Crystals that contain boron: minimum direct gaps

We compute the minimum direct gaps of 10 crystals that contain boron with G0W0@PBEsol, using VASP 6.6.1, and collect the results in the table. The crystal structures stem from an earlier PBEsol relaxation. The column for mean atomic mass follows directly from each formula and involves no calculation of the crystal.

\begin{tabular}{lrrr}
\hline
crystal & structure & mean atomic mass (u) & minimum direct gap (eV) \\
\hline
AlBAs2 & R3m & 46.91 & 1.3 \\
InBN2 & P-4m2 & 38.41 & 1.7 \\
InBSbP & P3m1 & 69.59 & 1.0 \\
BAs & zinc blende & 42.87 & 4.1 \\
ScB3N4 & P-43m & 16.68 & 4.5 \\
InB3N4 & P-43m & 25.41 & 4.6 \\
GaB2PN2 & P3m1 & 25.06 & 1.8 \\
AlGaB2N4 & Cm & 21.79 & 5.5 \\
NaBH4 & F-43m & 6.31 & 9.6 \\
GaInBP3 & P3m1 & 48.05 & 0.7 \\
\hline
\end{tabular}

NaBH4 shows the largest minimum direct gap in the table (9.6 eV), while GaInBP3 shows the smallest (0.7 eV). Crystals with a higher mean atomic mass mostly have a smaller minimum direct gap. One exception involves InBSbP and GaInBP3. The mean atomic mass of InBSbP is higher (69.59 u against 48.05 u), but its minimum direct gap is larger (1.0 eV against 0.7 eV). For the 3 crystals that contain phosphorus, the mean minimum direct gap is 1.2 eV, while the remaining crystals average 4.5 eV.